The work function and net spin moment per atom below are computed values. We got them with PBEsol in VASP, for 7 films with (100) faces.

```
crystal       crystal structure                     film  work function (eV)  net moment per atom (μB)
VMnO4(100)                 Cmmm                   12.6 Å               6.303                     0.558
NiPd(100)                  C2/m                    4.3 Å               5.214                     0.576
Fe2Ni(100)                 C2/m                   12.3 Å               4.990                     1.896
CoCu2(100)               I4/mmm                    6.1 Å               4.581                     0.546
MnFe3Ni(100)                  –  12 Å, Mn at the surface               4.507                     1.987
LiMnAs(100)              P4/nmm                    9.6 Å               3.384                     0.735
LaFeSi(100)              P4/nmm                    4.0 Å               2.946                     0.309
```

The work function runs from 2.946 eV for LaFeSi(100) up to 6.303 eV for VMnO4(100). Sort by the work function and look at the net spin moment per atom. It jumps around. No clear relation. The work function of CoCu2(100) is 4.581 eV. For MnFe3Ni(100) it's 4.507 eV. Almost the same. But the net spin moment per atom is 0.546 μB for one and 1.987 μB for the other.